Calculations with WC in Quantum ESPRESSO give the ionisation energy and minimum direct gap of the 11 films that contain oxygen shown in the table. The crystal structures were relaxed beforehand with PBEsol.

```
crystal            crystal structure                    film  ionisation energy (eV)  minimum direct gap (eV)
Sc2O3(0001)                        –   7 Å, O at the surface                    8.43                      5.0
SiO2(110)                     rutile                  14.8 Å                    7.89                      3.9
ZrTiO4(100)                     C2/m                  12.1 Å                    7.36                      3.2
In2O3(0001)                     R-3c                   9.7 Å                    6.58                      1.4
KIO3(100)                     P2_1/m                   8.3 Å                    6.29                      3.6
HfO2(001)                     rutile                   9.6 Å                    6.01                      4.0
MgZnO2(11-20)                   P3m1                   9.8 Å                    5.75                      2.1
Sc2GaInO6(10-10)               P-3m1                  11.7 Å                    5.40                      2.1
YCuSO(11-20)                     R3m                  11.4 Å                    3.98                      1.5
La2Si3N4O3(100)              P-42_1m                   7.8 Å                    3.87                      1.8
La2Zn2SbAsO2(100)                  –  8 Å, As at the surface                    2.89                      0.7
```

The largest minimum direct gap in the table belongs to Sc2O3(0001), with 5.0 eV. The smallest belongs to La2Zn2SbAsO2(100), with 0.7 eV. Crystals with a larger minimum direct gap tend to have a higher ionisation energy as well. The trend does not hold for every pair. Sc2GaInO6(10-10) has the larger minimum direct gap (2.1 eV against 1.4 eV), yet its ionisation energy is lower than that of In2O3(0001) (5.40 eV against 6.58 eV). The tendency fails for HfO2(001) and ZrTiO4(100) too. Although the minimum direct gap of HfO2(001), 4.0 eV, is larger than that of ZrTiO4(100), 3.2 eV, the ionisation energy of HfO2(001), 6.01 eV, is lower than that of ZrTiO4(100), 7.36 eV.